# Computed bulk modulus, density and mean nearest-neighbour distance across crystals that contain arsenic

The calculations used PBE+D3(BJ) in CP2K and cover 11 crystals that contain arsenic. For each, the table gives the bulk modulus, density and mean nearest-neighbour distance.

```
crystal      structure  bulk modulus (GPa)  density (g/cm³)  mean nearest-neighbour distance (Å)
SnAs         rock salt                  70            6.737                                2.879
InAs         rock salt                  70            6.873                                2.841
Sn4AsP3          Pm-3m                  77            6.044                                2.805
In4Sb2AsP        P-42m                  49            5.381                                2.672
GaAs         rock salt                  79            6.359                                2.663
InAs       zinc blende                  54            5.470                                2.655
In4SbAsP2        P-42m                  55            5.171                                2.627
Cd2AsCl            R3m                  30            4.720                                2.625
AgAsS2            R-3m                  82            5.543                                2.618
Al3SbAs2         I-4m2                  65            3.938                                2.503
Ga3AsP2           Imm2                  79            4.518                                2.377
```

The highest density in the table belongs to InAs (rock salt), at 6.873 g/cm³, and the lowest density to Al3SbAs2, at 3.938 g/cm³. On the whole, the mean nearest-neighbour distance and the density rise together, with a larger mean nearest-neighbour distance mostly matching a higher density.

In4Sb2AsP and AgAsS2 run against this tendency. In4Sb2AsP has the larger mean nearest-neighbour distance of the two (2.672 Å against 2.618 Å), yet its density is lower (5.381 g/cm³ against 5.543 g/cm³). The 3 crystals that contain antimony have a mean density of 4.830 g/cm³, compared with 5.783 g/cm³ for the others.